Calculated volume per atom and density of crystals of space group Cm that contain tin

The table lists the volume per atom and density of 16 crystals of space group Cm that contain tin, calculated with PBE in VASP 6.6.1. No calculation is involved in the mean atomic mass, which is determined by the formula.

```
crystal       volume per atom (Å³)  mean atomic mass (u)  density (g/cm³)
SiGeSnN4                      10.7                  39.4            6.080
Si5SnC6                       11.3                  27.6            4.043
MgSnO3                        12.2                  38.2            5.186
Si5SnC4                       13.2                  30.7            3.858
SiSnC                         18.6                  52.9            4.728
SnC                           18.7                  65.4            5.812
Si4Sn                         23.1                  46.2            3.326
Ge3Sn5C2                      23.8                  83.5            5.837
Ge13Sn                        24.7                  75.9            5.106
Si2Sn                         25.0                  58.3            3.877
MgCdSn3Se5                    25.9                  88.8            5.697
Si5GeSn4                      26.4                  68.8            4.335
Sn4Pb2Se5S                    28.3                 109.7            6.439
Sn5Sb                         28.6                 119.2            6.910
Si2Ge3Sn5                     29.1                  86.8            4.955
GeSnSb2TeSe4                  29.6                  97.6            5.479
```

Crystals with a higher mean atomic mass tend to have a larger volume per atom. The tendency does not hold for SiGeSnN4 and Si5SnC4. Although SiGeSnN4 has the higher mean atomic mass, 39.4 u compared with 30.7 u, its volume per atom of 10.7 Å³ is smaller than the 13.2 Å³ of Si5SnC4. The tendency also fails for Ge3Sn5C2 relative to Si2Sn. With a higher mean atomic mass of 83.5 u compared with 58.3 u, Ge3Sn5C2 nevertheless shows a smaller volume per atom, 23.8 Å³ against 25.0 Å³. The 3 crystals that contain selenium have a mean volume per atom of 27.9 Å³, the others one of 20.4 Å³.